## Calculated mean nearest-neighbour distance and formation energy for crystals of three elements

Here are mean nearest-neighbour distance and formation energy for 7 crystals of three elements. All values come from PBE calculations run in GPAW.

```
crystal,structure,mean nearest-neighbour distance (Å),formation energy (eV/atom)
GaInS2,I222,2.573,-0.46
CdPbSe2,P-4m2,2.772,-0.47
GaAlP2,P-4m2,2.389,-0.52
YScN2,P4/mmm,2.356,-1.73
TiNbAl2,P4/mmm,2.835,-0.35
HgSbS2,P3m1,2.587,0.04
Na2SO4,Fddd,1.749,-1.78
```

Of all crystals in the table, HgSbS2 has the highest formation energy (0.04 eV/atom) and Na2SO4 the lowest formation energy (-1.78 eV/atom). On the whole, crystals with a higher formation energy also have a larger mean nearest-neighbour distance, though not every pair follows this. Not every pair follows it. For GaInS2 the formation energy is -0.46 eV/atom and for CdPbSe2 it is -0.47 eV/atom, but the mean nearest-neighbour distance of GaInS2 (2.573 Å) is smaller than that of CdPbSe2 (2.772 Å).